This section reports calculated minimum optical phonon frequency and lattice parameter a for 17 crystals of space group I4mm that contain oxygen. All values were obtained with MACE-MPA-0+D3(BJ) as implemented in MACE.

| crystal | min. optical phonon at Γ (cm⁻¹) | a (Å) |
|---|---|---|
| ZnPb3O4 | 62.3 | 5.71 |
| YMgGaO4 | -193.7 | 3.73 |
| Na2TlAgO2 | 28.5 | 4.47 |
| Sr2CaZr2O7 | -129.8 | 4.16 |
| BaLaGaO4 | 68.6 | 3.93 |
| Sr2CaHf2O7 | -112.6 | 4.09 |
| MgSn7O8 | 27.7 | 3.82 |
| HfSnPb2O6 | -96.5 | 5.83 |
| Sr3HfGeO7 | 68.4 | 4.01 |
| ScBiSO2 | 74.7 | 3.68 |
| SrYGaO4 | -71.4 | 3.80 |
| ScBiTeO2 | 66.6 | 3.80 |
| Na2InAgO2 | 42.3 | 4.50 |
| MgSn3O4 | 79.3 | 5.42 |
| KNa2AgO2 | 95.0 | 4.33 |
| ScBiSeO2 | 64.8 | 3.74 |
| TaSbO5 | -158.4 | 5.31 |

The highest minimum optical phonon frequency in the table belongs to KNa2AgO2 (95.0 cm⁻¹), the lowest to YMgGaO4 (-193.7 cm⁻¹). In this table, the minimum optical phonon frequency shows no clear dependence on the lattice parameter a. The 3 crystals that contain bismuth have a mean minimum optical phonon frequency of 68.7 cm⁻¹, compared with -20.7 cm⁻¹ for the remaining ones.

Where the table lists a negative phonon frequency, the value should be read as imaginary. Such a frequency shows that the structure, in its present form, is not stable. Whether all of these crystals can actually be prepared is not determined by the calculations, and several of them exist only on paper.